Calculated effective hole mass, formation energy and minimum direct gap of crystals of four elements

The effective hole mass, formation energy and minimum direct gap given here for 9 crystals of four elements were obtained by calculation, with PBEsol as the method and Quantum ESPRESSO as the code.

| crystal | structure | hole mass (mₑ) | formation energy (eV/atom) | minimum direct gap (eV) |
|---|---|---|---|---|
| SrLaInO4 | I4mm | 0.7 | -2.5822 | 3.68 |
| ZrTiPb2O6 | R3m | 0.6 | -2.4731 | 2.74 |
| LiV2BiO7 | C2 | 1.4 | -2.1660 | 2.46 |
| Sc3Al2GaN6 | Amm2 | 0.4 | -1.4292 | 1.75 |
| SiGeSn2O8 | I-4m2 | 2.8 | -1.8828 | 1.66 |
| ScGa2In3N6 | C2/m | 0.6 | -0.2908 | 1.57 |
| BaAlGeH | P3m1 | 0.6 | -0.5723 | 1.16 |
| K4Ag2BiAs | Amm2 | 1.5 | -0.3339 | 1.16 |
| Y4MgZnS8 | F-43m | 0.6 | -1.8253 | 1.04 |

- Among all entries, ScGa2In3N6 shows the highest formation energy and SrLaInO4 the lowest formation energy, with values of -0.2908 eV/atom and -2.5822 eV/atom respectively.
- In general, a larger minimum direct gap goes along with a lower formation energy in these crystals, with some exceptions.
- The tendency does not hold for ScGa2In3N6 and Y4MgZnS8. Here the crystal with the larger minimum direct gap is ScGa2In3N6 (1.57 eV against 1.04 eV), but the formation energy of ScGa2In3N6 (-0.2908 eV/atom) is higher than that of Y4MgZnS8 (-1.8253 eV/atom).
- A mean formation energy of -2.2760 eV/atom is found for the 4 crystals that contain oxygen, and one of -0.8903 eV/atom for the remaining crystals.